I ran r2SCAN calculations in VASP 6.6.1 for 16 antimony-doped crystals, and the table gives the resulting density of states near the Fermi level and substitution energy.

```
crystal    crystal structure                      defect  DOS within 0.4 eV of the Fermi level (states/eV per atom)  substitution energy (eV)
GeSn                   P-3m1  Sb-doped, cell of 36 atoms                                                      0.214                     0.140
Ge2Sn3                    Cm  Sb-doped, cell of 30 atoms                                                      0.409                    -0.009
Sc2BiP              P6_3/mmc  Sb-doped, cell of 32 atoms                                                      0.401                    -0.544
MoP2                  Cmc2_1  Sb-doped, cell of 36 atoms                                                      0.169                     1.640
Y5Si3               P6_3/mcm  Sb-doped, cell of 32 atoms                                                      0.572                    -0.804
WSi2                  I4/mmm  Sb-doped, cell of 48 atoms                                                      0.240                     7.909
W2MoN3                 P-6m2  Sb-doped, cell of 24 atoms                                                      0.290                    -0.098
Si7Ge                   R-3m  Sb-doped, cell of 32 atoms                                                      0.422                     0.297
Ti4Si5Ge3                 C2  Sb-doped, cell of 36 atoms                                                      0.324                     0.735
Si7Ge3Sn2               P3m1  Sb-doped, cell of 36 atoms                                                      0.185                     0.588
AuSnBi                  P3m1  Sb-doped, cell of 27 atoms                                                      0.493                    -0.050
SrAlSi                 P-6m2  Sb-doped, cell of 24 atoms                                                      0.388                    -0.034
Ti2SiGe                 C2/m  Sb-doped, cell of 28 atoms                                                      0.577                     0.349
HfN                rock salt  Sb-doped, cell of 54 atoms                                                      0.283                     7.822
Pd                       fcc  Sb-doped, cell of 27 atoms                                                      1.457                    -2.071
SiGe3Sn2                P3m1  Sb-doped, cell of 24 atoms                                                      0.187                     0.620
```

Sb-doped Pd had the highest density of states near the Fermi level in the table (1.457 states/eV per atom), and Sb-doped MoP2 had the lowest density of states near the Fermi level (0.169 states/eV per atom). The density of states near the Fermi level and the substitution energy tended to move in opposite directions: where the density of states near the Fermi level was higher, the substitution energy was mostly lower. This did not hold for Sb-doped Ti2SiGe compared with Sb-doped W2MoN3. With a higher density of states near the Fermi level of 0.577 states/eV per atom against 0.290 states/eV per atom, Sb-doped Ti2SiGe still had a higher substitution energy, 0.349 eV against -0.098 eV. The defects were neutral, and their energies were for atoms exchanged with the pure elements.